The following 12 point defects in crystals that contain cadmium were calculated with PBEsol. The program was VASP. The table shows their change in volume per atom and distance to the site's neighbours.

| crystal | crystal structure | defect | change in volume (%) | mean distance to neighbours (Å) |
|---|---|---|---|---|
| CdPb4Se5 | I4/mmm | 12.5% Al | −3.568 | 2.85 |
| CdO | zinc blende | Al-doped, cell of 32 atoms | −2.985 | 1.80 |
| Cd2HgTe2Se | P3m1 | Zn-doped, cell of 24 atoms | −1.719 | 2.60 |
| MgCdTe2 | R3m | 25% V, +0.75% biaxial strain in the (0001) plane | −1.234 | 2.70 |
| MgZnCdO3 | P3m1 | 25% Cu | −0.465 | 1.98 |
| Zn2Cd2SeS3 | P3m1 | 16.7% P | −0.275 | 2.48 |
| Mg2ZnCdO4 | C2/m | 6.25% N | 0.417 | 2.18 |
| Cd2Pb3Te5 | C2/m | 25% In | 0.733 | 3.09 |
| MgCdSe2 | I-42d | Sb-doped, cell of 32 atoms | 1.386 | 2.77 |
| Zn4CdSe5 | R3m | 6.67% Sb | 1.465 | 2.56 |
| MgZn2Cd3O6 | P3m1 | In-doped, cell of 36 atoms | 1.751 | 2.11 |
| CdCu2SiSe4 | I-4 | 25% Mn | 2.420 | 2.45 |

Of all entries, CdCu2SiSe4 with 25% Mn has the largest change in volume per atom (2.420 %). At the other end stands CdPb4Se5 with 12.5% Al, with −3.568 %. For these crystals, the change in volume per atom and the distance to the site's neighbours appear to be unrelated.